For 10 crystals of space group P1, the density and band gap were calculated with PBEsol using VASP 6.6.1, and the results are given below. The mean atomic mass was not calculated with the method above. It follows from the chemical formula.

| crystal | mean atomic mass (u) | density (g/cm³) | band gap (eV) |
|---|---|---|---|
| ZnHg4Te5 | 150.6 | 7.540 | 0.000 |
| Ga2CdSe4 | 81.1 | 5.375 | 0.613 |
| MgIn2SnAs4 | 84.0 | 5.000 | 0.000 |
| Al5SbAs2P2 | 46.8 | 3.384 | 1.144 |
| Al2GaInSbAs3 | 73.1 | 4.758 | 0.563 |
| CuAg3Ge2S6 | 60.4 | 4.867 | 0.000 |
| K2H4BrCl5O2 | 26.5 | 1.798 | 2.481 |
| Si4Ge4Sn3Pb | 80.5 | 5.230 | 0.000 |
| Cd4HgTe4Se | 124.0 | 6.232 | 0.270 |
| HfSi2GeO8 | 36.3 | 6.036 | 3.918 |

ZnHg4Te5 has the highest density in the table, 7.540 g/cm³, and K2H4BrCl5O2 has the lowest, 1.798 g/cm³. The density and the mean atomic mass tend to rise together: a higher density usually goes with a higher mean atomic mass. An exception is HfSi2GeO8, whose density of 6.036 g/cm³ is higher than that of MgIn2SnAs4 (5.000 g/cm³), while its mean atomic mass, 36.3 u, is lower than that of MgIn2SnAs4, 84.0 u. The atoms of MgIn2SnAs4 are heavier on average, yet MgIn2SnAs4 is the less dense of the two. This is because they take up more room, with a volume per atom of 27.91 Å³ against 9.98 Å³ for HfSi2GeO8.